For 11 crystals of space group P6_3/mmc that contain carbon I calculated volume per atom and density with r2SCAN. The runs were done in VASP 6.6.1, and the results are in the table. The average atomic mass column is taken from the chemical formula, not computed.

```
crystal  mean atomic mass (u)  volume per atom (Å³)  density (g/cm³)
Ta2AlC                 100.22                 14.29           11.649
Ta3SiC2                 99.16                 12.83           12.834
NbW2C3                  82.77                 12.40           11.083
Zr2SnC                  78.29                 18.09            7.187
Nb2AsC                  68.19                 14.37            7.879
Mo3C2                   62.37                 12.19            8.500
Zr3C2                   59.54                 15.89            6.222
AlMo3C2                 56.48                 12.45            7.534
TiAl3C3                 23.55                 10.91            3.583
AlC                     19.50                 11.34            2.855
LiAlC                   15.31                 11.99            2.121
```

Sorting by mean atomic mass roughly sorts by density as well, with a higher mean atomic mass usually meaning a higher density. Zr2SnC goes against this: its mean atomic mass is higher than that of Mo3C2 (78.29 u against 62.37 u), yet its density is lower (7.187 g/cm³ against 8.500 g/cm³).

Why is Zr2SnC less dense than Mo3C2 with heavier atoms? The volume per atom is 18.09 Å³ for Zr2SnC and 12.19 Å³ for Mo3C2, and density is mean atomic mass over that volume. The volume term wins. For the 5 entries that contain aluminium, the average density comes to 5.548 g/cm³, and for the remainder to 8.951 g/cm³. Of all entries, Ta3SiC2 has the highest density, at 12.834 g/cm³. LiAlC has the lowest, at 2.121 g/cm³.